### Crystals that contain cadmium: formation energy and volume per atom

The table below contains 7 crystals that contain cadmium. For each of them it gives the formation energy and volume per atom, which were calculated with PET-OMat-S using UPET 0.3.1.

```
crystal,structure,formation energy (eV/atom),volume per atom (Å³)
CdHg5Se6,C2,-0.23,28.63
Cd2AsI,P-6m2,-0.17,28.29
MgCd5As4,P-42m,-0.02,26.74
Cd2Pb3SeS4,R3m,-0.52,25.03
ZnCd2TeSe2,Immm,-0.36,23.89
LiCd3,P6_3/mmc,-0.19,20.43
CdCuAg,Cmcm,0.05,17.38
```

Knowing the formation energy of a crystal in this set does not tell you much about its volume per atom. CdHg5Se6 has the largest volume per atom in this set, 28.63 Å³, while CdCuAg has the smallest, 17.38 Å³.